MACE calculations with MACE-MPA-0+D3(BJ) give the formation energy, mean nearest-neighbour distance and maximum zone-centre phonon frequency without LO shift of the 15 crystals that contain silicon listed here.

| crystal | structure | formation energy (eV/atom) | mean nearest-neighbour distance (Å) | max. phonon at Γ, no LO shift (cm⁻¹) |
|---|---|---|---|---|
| SiSn4Se10 | P-3m1 | −0.3740 | 2.67 | 337.03 |
| ZrHfTiSiS8 | I-4 | −1.2256 | 2.30 | 435.82 |
| SiC | zinc blende | −0.3247 | 1.89 | 761.53 |
| ZnIn6SiN8 | Pm | −0.1582 | 2.03 | 768.15 |
| Si7SnC8 | P3m1 | −0.1294 | 1.90 | 873.53 |
| Si3Pb3N8 | Pm | −0.0727 | 1.86 | 875.04 |
| Rb2Ag2SiGeO6 | C2 | −1.6798 | 1.96 | 945.44 |
| LaScSi2O7 | C2 | −3.4127 | 1.74 | 948.55 |
| SnSiO4 | P2 | −2.2650 | 1.73 | 1015.98 |
| HfSi2GeO8 | C2 | −2.7762 | 1.67 | 1030.75 |
| Lu2Si2O7 | P2_1/m | −3.4930 | 1.72 | 1034.86 |
| Si3As2O9 | P6_3/m | −2.3907 | 1.66 | 1051.73 |
| TiSiO4 | P2 | −3.0129 | 1.68 | 1096.67 |
| SnSiO4 | P6_3mc | −2.1117 | 1.67 | 1097.03 |
| ZrSi2SnO8 | P3m1 | −2.4547 | 1.75 | 1097.42 |

Crystals with a higher maximum zone-centre phonon frequency without LO shift mostly have a lower formation energy. SnSiO4 (P6_3mc) and LaScSi2O7 run against this trend. The maximum zone-centre phonon frequency without LO shift of SnSiO4 (P6_3mc) is higher (1097.03 cm⁻¹ against 948.55 cm⁻¹), but its formation energy is higher (−2.1117 eV/atom against −3.4127 eV/atom). For Rb2Ag2SiGeO6 and LaScSi2O7, the maximum zone-centre phonon frequencies without LO shift are close (945.44 cm⁻¹, 948.55 cm⁻¹), the formation energies distinctly apart (−1.6798 eV/atom, −3.4127 eV/atom).

Such calculations do not show whether all of these crystals can be made, and some exist only on paper.